## Calculated Poisson's ratio, mean nearest-neighbour distance, elastic constant C13 and elastic constant C12 of crystals that contain niobium

The following table gives the Poisson's ratio, mean nearest-neighbour distance, elastic constant C13 and elastic constant C12 for 9 crystals that contain niobium. Every entry is the result of a PET-MAD-S 1.6 calculation performed with UPET 0.3.1.

```
crystal      structure  Poisson's ratio  mean nearest-neighbour distance (Å)  C13 (GPa)  C12 (GPa)
NbAs         NiAs type           0.3067                                 2.63        143       73.6
Nb2AsP           P-6m2           0.2252                                 2.56        114       92.3
TiNbB2          P4/mmm           0.2260                                 2.28         79      133.9
TiTa2Nb2Ru5     P4/mmm           0.3709                                 2.70        161      147.4
ZrNb3N4           R-3m           0.3376                                 2.22        209      151.0
TiNb5N6            R32           0.1844                                 2.19         65      152.0
HfNbCN            P3m1           0.2420                                 2.24        129      158.2
Nb2Si2CN          P4mm           0.3119                                 2.03        150      193.1
TaNbC2          P4/mmm           0.2602                                 2.24         68      231.9
```

No crystal in the table exceeds TiTa2Nb2Ru5 in mean nearest-neighbour distance (2.70 Å), and none falls below Nb2Si2CN (2.03 Å). I find that mean nearest-neighbour distance and elastic constant C12 tend to move in opposite directions: where the mean nearest-neighbour distance is larger, the elastic constant C12 is usually lower.

I note an exception in TaNbC2 and TiNb5N6. Although TaNbC2 has a larger mean nearest-neighbour distance (2.24 Å) than TiNb5N6 (2.19 Å), its elastic constant C12 of 231.9 GPa is higher than the 152.0 GPa found for TiNb5N6. With a mean nearest-neighbour distance of 2.22 Å, ZrNb3N4 is very close to TaNbC2 at 2.24 Å. The elastic constant C12, on the other hand, is 151.0 GPa for ZrNb3N4 and 231.9 GPa for TaNbC2.